**Results for crystals that contain iridium: densities of states near the Fermi level**

The table gives densities of states near the Fermi level for 10 crystals that contain iridium, calculated with LDA in FLEUR. Relaxation of the structures was done first, with PBEsol. The column of mean atomic mass needs no calculation, only the formula.

```
crystal            mean atomic mass (u)  DOS within 0.2 eV of the Fermi level (states/eV per atom)
PtIr3 (P6_3/mmc)                  192.9                                                      1.517
Ni2PtIrSi4 (Pm)                    77.1                                                      0.280
Nb4Cu3Ir (P4/mmm)                  94.3                                                      0.749
LiAgIr2O6 (R3)                     59.5                                                      0.621
IrRu3 (Pmm2)                      123.9                                                      0.787
TaCo4Ir2W (Amm2)                  123.1                                                      0.799
Pt5Ir4 (I4/mmm)                   193.8                                                      1.408
TiIrSi2 (P2_1/m)                   74.1                                                      0.547
Ti3Ir3Si2Ge (P-6)                  94.3                                                      0.721
ScIrSi3 (I4mm)                     64.3                                                      0.317
```

PtIr3 has the highest density of states near the Fermi level in the table, at 1.517 states/eV per atom, and Ni2PtIrSi4 the lowest, at 0.280 states/eV per atom. Crystals with a higher density of states near the Fermi level mostly have a higher mean atomic mass as well. One exception: LiAgIr2O6 has a higher density of states near the Fermi level than Ni2PtIrSi4, 0.621 states/eV per atom against 0.280 states/eV per atom, but a lower mean atomic mass, 59.5 u against 77.1 u. The 4 crystals that contain silicon have a mean density of states near the Fermi level of 0.466 states/eV per atom. The others average 0.980 states/eV per atom.